Here we look at 7 crystals that contain gallium. Their density, maximum zone-centre phonon frequency without LO shift and minimum optical phonon frequency were calculated with PET-OMAD-S, using UPET 0.3.1, and are collected in the table. The mean atomic mass in the table is simply derived from the formula of each crystal.

```
crystal             density (g/cm³)  mean atomic mass (u)  max. phonon at Γ, no LO shift (cm⁻¹)  min. optical phonon at Γ (cm⁻¹)
CaGa2Se4 (I-4)                  4.6                  70.8                                259.19                             72.5
Ga3Ge2BiSe8 (C222)              6.1                  85.4                                247.42                           −113.1
AlGa3SbP3 (Pmm2)                4.2                  56.4                                411.17                             59.7
YGaN2 (I-42d)                   5.9                  46.7                                631.67                            177.0
YGaBN3 (P3m1)                   5.1                  35.2                               1173.68                           −229.6
ScAl3Ga2N6 (P3m1)               4.3                  29.1                                802.90                             70.1
Hf3GaN2 (Immm)                 12.5                 105.5                                518.42                             29.9
```

Crystals with a higher maximum zone-centre phonon frequency without LO shift mostly have a lower mean atomic mass. Check Hf3GaN2 and CaGa2Se4 for yourself. Hf3GaN2 has the higher maximum zone-centre phonon frequency without LO shift (518.42 cm⁻¹, against 259.19 cm⁻¹ for CaGa2Se4), yet its mean atomic mass (105.5 u) is higher than that of CaGa2Se4 (70.8 u). The highest maximum zone-centre phonon frequency without LO shift in the table is that of YGaBN3, at 1173.68 cm⁻¹. At the other end stands Ga3Ge2BiSe8, with 247.42 cm⁻¹. Averaged over the 4 crystals that contain nitrogen, the maximum zone-centre phonon frequency without LO shift is 781.67 cm⁻¹, against 305.93 cm⁻¹ for the remaining crystals.

In the table of phonon frequencies, a negative entry stands for an imaginary frequency. An imaginary frequency tells us that the structure is not stable in this form.